What follows are the calculated mean nearest-neighbour distance and work function of 15 films that contain silicon. The method was PBE, and the program was the unnamed code.

```
crystal           crystal structure                     film  mean nearest-neighbour distance (Å)  work function (eV)
MnAlNiSi(110)                 F-43m                    8.0 Å                                2.408                4.59
Y2AlSi2(100)                   Immm                   12.2 Å                                2.679                3.58
W2MoSi6(001)                   C2/m                    8.9 Å                                2.532                4.08
Pd4Pt2Si2Ge(110)               Amm2                    6.9 Å                                2.392                4.71
ZrHf2NbSi4(100)                   –  11 Å, Nb at the surface                                2.617                4.04
PtSi(001)                      Pnma                   15.0 Å                                2.423                4.76
Si2Ge5C3(11-20)                 R3m                    3.5 Å                                1.950                4.69
ZrTiSi3Ge(100)                   C2                   10.9 Å                                2.558                4.00
BaSrSi4(110)                 C222_1                   20.0 Å                                2.673                3.44
Pd2SiGe(010)                 Pmc2_1                   18.8 Å                                2.471                4.30
HfTiSi4(001)                   C2/m                   14.5 Å                                2.510                4.24
AlIr3Si2(100)                     –   8 Å, Al at the surface                                2.427                4.49
WSi2(0001)                   P6_422                    4.4 Å                                2.547                4.44
CrCoSi2(001)                   P2_1                   13.7 Å                                2.321                3.93
NiPtSiGe(010)                P2_1/m                    7.2 Å                                2.330                4.70
```

Y2AlSi2(100) has the largest mean nearest-neighbour distance in the table. The smallest belongs to Si2Ge5C3(11-20). There is a clear tendency here. The mean nearest-neighbour distance is usually smaller when the work function is larger. WSi2(0001) and CrCoSi2(001) go against this tendency. WSi2(0001) has the larger work function, 4.44 eV against 3.93 eV. Yet its mean nearest-neighbour distance is larger, 2.547 Å against 2.321 Å. One more pair runs against the pattern, PtSi(001) and Si2Ge5C3(11-20). Of the two, PtSi(001) has the larger work function, 4.76 eV against 4.69 eV. Its mean nearest-neighbour distance is still larger, at 2.423 Å compared with 1.950 Å for Si2Ge5C3(11-20).